The mean nearest-neighbour distance and density below are computed values. We got them with vdW-DF3-opt1 in Quantum ESPRESSO, for 9 crystals that contain nickel. The mean atomic mass isn't a calculated result. It follows straight from the formula.

| crystal | mean atomic mass (u) | mean nearest-neighbour distance (Å) | density (g/cm³) |
|---|---|---|---|
| TaAlNi2 (Heusler) | 81.33 | 2.57 | 10.34 |
| ZrNiGe2 (P4/nmm) | 73.79 | 2.56 | 7.72 |
| NiSi2 (fluorite) | 38.29 | 2.35 | 4.80 |
| V3Ni2 (I4/mmm) | 54.04 | 2.49 | 7.62 |
| NiAuSn (I4/mmm) | 124.79 | 2.68 | 12.05 |
| NiAgSn (I4/mmm) | 95.09 | 2.67 | 9.19 |
| Ni2SiGe (P2_1) | 54.53 | 2.36 | 7.49 |
| Al3CoNi2 (P-3m1) | 42.88 | 2.46 | 6.09 |
| NiSiGe (half-Heusler) | 53.14 | 2.40 | 6.23 |

Put the density next to the mean nearest-neighbour distance. Mostly, when one goes up, so does the other. But look at Ni2SiGe and Al3CoNi2. Ni2SiGe has the higher density, 7.49 g/cm³ against 6.09 g/cm³. Yet its mean nearest-neighbour distance is smaller: 2.36 Å against 2.46 Å. Which crystal has the largest mean nearest-neighbour distance? That's NiAuSn, at 2.68 Å. The smallest belongs to NiSi2, at 2.35 Å.